### A table of computed net spin moment per atom, degree of spin polarisation near the Fermi level and density of states near the Fermi level for crystals that contain palladium

Using PBEsol in VASP, we computed the net spin moment per atom, degree of spin polarisation near the Fermi level and density of states near the Fermi level of 15 crystals that contain palladium. The table summarizes these results. Before computing these properties, we relaxed each structure with PBE. The calculations do not produce the mean atomic mass. We obtain it from the formula of each crystal. Calculations of this kind do not establish that each crystal can be made. Some of these crystals exist only on paper.

| crystal | net moment per atom (μB) | degree of spin polarisation (%) | DOS within 0.2 eV of the Fermi level (states/eV per atom) | mean atomic mass (u) |
|---|---|---|---|---|
| FePdB2 (I-4m2) | 0.199 | 68 | 0.6 | 46 |
| Fe3CoNiPd (Amm2) | 1.770 | 66 | 0.9 | 65 |
| Fe3Co2Pd (Cmmm) | 2.067 | 73 | 1.0 | 65 |
| Ni3Pd (P6_3/mmc) | 0.563 | 83 | 2.1 | 71 |
| Ni3Pd (Fm-3m) | 0.544 | 69 | 1.6 | 71 |
| FeCoPd (I4mm) | 1.628 | 65 | 0.9 | 74 |
| MnPdGe (P-62m) | 1.119 | 36 | 0.3 | 78 |
| MnFe2Pd3 (P2/m) | 1.792 | 53 | 0.6 | 81 |
| CoPd (P3m1) | 1.088 | 70 | 1.1 | 83 |
| Mn2CoPdSb2 (R3m) | 1.208 | 42 | 0.5 | 86 |
| Mn2Ag3Pd3 (I4mm) | 1.097 | 8 | 0.3 | 94 |
| FeNiPdPt (Pmmm) | 1.181 | 55 | 0.9 | 104 |
| Ni2PdPt (Pmmm) | 0.543 | 65 | 1.6 | 105 |
| CoAgPdPt (Pmmm) | 0.667 | 73 | 1.4 | 117 |
| Ni2Pd2Pt3 (R3m) | 0.394 | 47 | 1.7 | 131 |

We observe a positive trend between the density of states near the Fermi level and the degree of spin polarisation near the Fermi level. Exceptions may occur. Ni2Pd2Pt3 and FePdB2 run against this trend. Ni2Pd2Pt3 has the higher density of states near the Fermi level (1.7 states/eV per atom against 0.6 states/eV per atom). Yet its degree of spin polarisation near the Fermi level is lower (47 % against 68 %). The 4 crystals that contain manganese have a mean density of states near the Fermi level of 0.4 states/eV per atom. The remaining crystals average 1.3 states/eV per atom.